# Table: shear modulus, elastic constant C44 and elastic constant C12 of crystals of space group P4/mmm that contain molybdenum

We ran PBEsol calculations in VASP for 9 crystals of space group P4/mmm that contain molybdenum. The table gives the resulting shear modulus, elastic constant C44 and elastic constant C12 for each of them.

```
crystal    shear modulus (GPa)  C44 (GPa)  C12 (GPa)
Ti3Ni2Mo                  49.2      42.80      162.4
Ti2Al5Mo                  67.6      96.51      133.2
TiTaW2Mo4                113.1      98.28      214.8
TaW2Mo3                  133.7     114.02      179.8
ZrMoC2                   189.0     166.52      234.8
HfMoC2                   197.5     171.20      246.5
TiRu6Mo                  145.0     183.55      227.3
TiMoC2                   220.8     186.41      227.7
NbMoSi4                  160.6     201.53      150.0
```

In most cases, the crystal with the higher elastic constant C12 also has the higher shear modulus. An exception: TiTaW2Mo4 has an elastic constant C12 of 214.8 GPa and NbMoSi4 one of 150.0 GPa, so the elastic constant C12 of TiTaW2Mo4 is higher. Even so, the shear modulus of TiTaW2Mo4 (113.1 GPa) is lower than that of NbMoSi4 (160.6 GPa). Compare TiRu6Mo and TiMoC2: with an elastic constant C12 of 227.3 GPa and 227.7 GPa, they are very close, yet the shear modulus is 145.0 GPa for one and 220.8 GPa for the other. If you take only the 3 crystals that contain carbon, the mean elastic constant C12 is 236.3 GPa, compared with 177.9 GPa for the rest. Each step down the group in TiMoC2 227.7 GPa, ZrMoC2 234.8 GPa, HfMoC2 246.5 GPa gives a larger value of the elastic constant C12.